# How point defects in crystals that contain silicon compare in substitution energy and change in volume per atom

Using CP2K 2026.2 and optB88-vdW, we calculated the substitution energy and change in volume per atom for 6 point defects in crystals that contain silicon, and the table shows the results.

```
crystal  crystal structure                      defect  substitution energy (eV)  change in volume (%)
SiGe2Sn                R3m   B-doped, cell of 28 atoms                     1.046                -3.415
CoSi2             fluorite  Nb-doped, cell of 24 atoms                     0.018                 2.909
Si5Ge                 C2/m  Sn-doped, cell of 24 atoms                     0.673                 2.108
Si9GeC2                 Cm  In-doped, cell of 24 atoms                     1.672                 2.398
Si2GeSn               P3m1  Bi-doped, cell of 32 atoms                     0.942                 1.202
Si3Pb                P-4m2  Ga-doped, cell of 32 atoms                    -0.796                -2.061
```

Sorting the crystals by substitution energy does not bring any clear order to their changes in volume per atom. No crystal in the table exceeds the substitution energy of In-doped Si9GeC2, at 1.672 eV, and none falls below that of Ga-doped Si3Pb, at -0.796 eV.